The table below lists the substitution energy, distance to the site's neighbours and change in volume per atom of 20 copper-doped crystals that contain silicon, all calculated with PET-OMat-S in UPET.

```
crystal	crystal structure	defect	substitution energy (eV)	mean distance to neighbours (Å)	change in volume (%)
ZnSiO3	R32	Cu-doped, cell of 40 atoms	2.12	1.9673	-0.2
Co3NiSi8	Pm-3m	Cu-doped, cell of 48 atoms	1.29	2.3867	0.4
Co3Ni2Si10	C2/m	Cu-doped, cell of 30 atoms	1.43	2.3893	0.8
Co2NiRuSi8	P4/mmm	Cu-doped, cell of 24 atoms	1.31	2.4206	0.9
CaNi2Si	P6_3/mmc	Cu-doped, cell of 32 atoms	0.40	2.4265	0.5
NiMoSi	half-Heusler	Cu-doped, cell of 24 atoms	1.45	2.4512	0.5
CoPdSi4	P4/mmm	Cu-doped, cell of 24 atoms	1.20	2.4561	-1.2
Pd2Si	P-62m	Cu-doped, cell of 27 atoms	0.93	2.4578	-0.8
NaAlSi	Cmme	Cu-doped, −1% biaxial strain in the (110) plane, cell of 24 atoms	0.69	2.4583	-0.2
PdPtSi	I-4m2	Cu-doped, cell of 24 atoms	1.04	2.4624	-0.5
NiSi2	fluorite	Cu-doped, cell of 48 atoms	-0.45	2.4800	-0.7
LaRuSi	P4/nmm	Cu-doped, cell of 24 atoms	1.36	2.4851	-0.9
Ti2Pt2SiGe	P-4m2	Cu-doped, cell of 24 atoms	2.04	2.5202	-1.3
CoSi	P2_13	Cu-doped, cell of 32 atoms	1.44	2.5626	0.4
CoPtSi2	Pmc2_1	Cu-doped, cell of 32 atoms	1.35	2.5678	0.8
WSi2	P6_222	Cu-doped, cell of 27 atoms	0.16	2.6188	0.1
PtSi	Pnma	Cu-doped, cell of 32 atoms	1.51	2.6487	-0.5
Pt4Si3Ge	Pm	Cu-doped, cell of 32 atoms	1.24	2.6676	-0.6
Mg4SiGe	P4/mmm	Cu-doped, cell of 24 atoms	0.87	2.7067	-1.9
Ti3NbSi2Ge2	Pm	Cu-doped, cell of 32 atoms	0.66	2.8063	-0.9
```

The substitution energy ranges from -0.45 eV for Cu-doped NiSi2 up to 2.12 eV for Cu-doped ZnSiO3. In this table I can't see any clear relation between distance to the site's neighbours and substitution energy. Although Cu-doped NaAlSi and Cu-doped NiSi2 nearly match in distance to the site's neighbours (2.4583 Å, 2.4800 Å), their substitution energy values of 0.69 eV and -0.45 eV are clearly apart.

The defect energies are for neutral defects, with atoms taken from or given to the pure elements.